Calculated density, mean nearest-neighbour distance, shear modulus and maximum zone-centre phonon frequency without LO shift for crystals that contain titanium

The unnamed code was used with HSE06 for all entries. The table holds density, mean nearest-neighbour distance, shear modulus and maximum zone-centre phonon frequency without LO shift. It covers 14 crystals that contain titanium.

| crystal | structure | density (g/cm³) | mean nearest-neighbour distance (Å) | shear modulus (GPa) | max. phonon at Γ, no LO shift (cm⁻¹) |
|---|---|---|---|---|---|
| TiNbMo2 | F-43m | 8.64 | 2.749 | 50.8 | 276.74 |
| TiAlWC | P-3m1 | 8.44 | 2.264 | 136.5 | 702.40 |
| HfTi2N | Cmmm | 8.11 | 2.102 | 111.1 | 654.80 |
| HfTi2C3 | Immm | 7.91 | 2.180 | 197.5 | 699.06 |
| TiCu3 | Fm-3m | 7.67 | 2.560 | 36.3 | 267.13 |
| HfTiO4 | I4_1md | 7.03 | 1.961 | 109.0 | 821.16 |
| Ti3MoN4 | P-6m2 | 6.40 | 2.123 | 200.5 | 606.71 |
| Ti2In | P6_3/mmc | 6.38 | 2.763 | 65.2 | 281.90 |
| ZrTiC2 | P-3m1 | 5.91 | 2.246 | 182.3 | 719.91 |
| Ti2AlMo | P4/mmm | 5.68 | 2.722 | 59.9 | 321.38 |
| TiAl5Ir | P4/mmm | 5.52 | 2.581 | 71.6 | 369.79 |
| Ti2VC3 | Immm | 5.33 | 2.102 | 225.9 | 720.50 |
| Ti3N | P6_322 | 4.82 | 2.056 | 84.5 | 596.84 |
| Ca2Ti2O5 | P4/mmm | 3.92 | 2.086 | 71.4 | 560.44 |

A higher maximum zone-centre phonon frequency without LO shift mostly goes with a higher shear modulus. The link is not strict. An exception is HfTiO4 compared with Ti3MoN4. Its maximum zone-centre phonon frequency without LO shift is higher: 821.16 cm⁻¹ versus 606.71 cm⁻¹. Its shear modulus is lower: 109.0 GPa versus 200.5 GPa. A similar maximum zone-centre phonon frequency without LO shift does not mean a similar shear modulus. Ti3MoN4 has 606.71 cm⁻¹ and Ti3N has 596.84 cm⁻¹. Yet their shear modulus values are 200.5 GPa and 84.5 GPa.